Crystals of space group Cmc2_1 compared by volume per atom, effective electron mass and band gap

The table lists the volume per atom, effective electron mass and band gap of 9 crystals of space group Cmc2_1, all calculated with PBEsol in VASP. Compared with measurement, PBEsol usually underestimates band gaps. Calculations like these cannot confirm that every one of these crystals is obtainable, and a number of them exist only on paper.

```
crystal    volume per atom (Å³)  electron mass (mₑ)  band gap (eV)
YInPb2Se5                  26.7               0.258          1.256
Ba2InSbS5                  26.0               0.276          1.067
BaCa2P2                    28.4               0.353          0.713
Mg2PN3                     10.8               0.392          3.618
Li2SnS3                    21.9               0.459          2.172
LaY2AlO6                   13.6               0.484          4.367
BaSnPbO4                   15.9               0.489          2.687
Zr3N2O3                    14.2               1.159          2.771
Mg3Zr2O7                   11.3               2.674          4.389
```

- The volume per atom ranges from 10.8 Å³ for Mg2PN3 up to 28.4 Å³ for BaCa2P2.
- On the whole, the volume per atom is smaller where the band gap is larger, although the rule is not strict.
- YInPb2Se5 and Ba2InSbS5 provide a counterexample. The band gap of YInPb2Se5 is larger (1.256 eV against 1.067 eV), but the volume per atom of YInPb2Se5 is larger (26.7 Å³ against 26.0 Å³).
- Among the crystals, 4 contain oxygen. Their volume per atom averages 13.8 Å³, while that of the others averages 22.8 Å³.